Using SIESTA and PBE, we determined the minimum optical phonon frequency, maximum zone-centre phonon frequency without LO shift and lattice parameter a of 6 crystals of space group P-6m2 that contain selenium. The table summarizes these results.

```
crystal     min. optical phonon at Γ (cm⁻¹)  max. phonon at Γ, no LO shift (cm⁻¹)   a (Å)
Y2MgSe4                               16.04                                   303  4.8204
AlGaIn2Se6                          -123.77                                   337  4.2691
Li6SeC                               -66.41                                   532  4.1232
Ti4TeSe3                              93.83                                   255  3.5089
Nb2SeS                               143.09                                   328  3.3718
Ti2SeS                               193.70                                   310  3.3543
```

The calculations placed Y2MgSe4 at the top of the range in lattice parameter a, with 4.8204 Å, and Ti2SeS at the bottom, with 3.3543 Å. Crystals with a higher minimum optical phonon frequency mostly showed a smaller lattice parameter a. The comparison of Y2MgSe4 with AlGaIn2Se6 ran counter to this: a minimum optical phonon frequency of 16.04 cm⁻¹ against -123.77 cm⁻¹ came with a lattice parameter a of 4.8204 Å against 4.2691 Å, so the lattice parameter a of Y2MgSe4 was larger. The table reported imaginary phonon frequencies as negative numbers. Any such entry meant that the structure was not stable in the given form.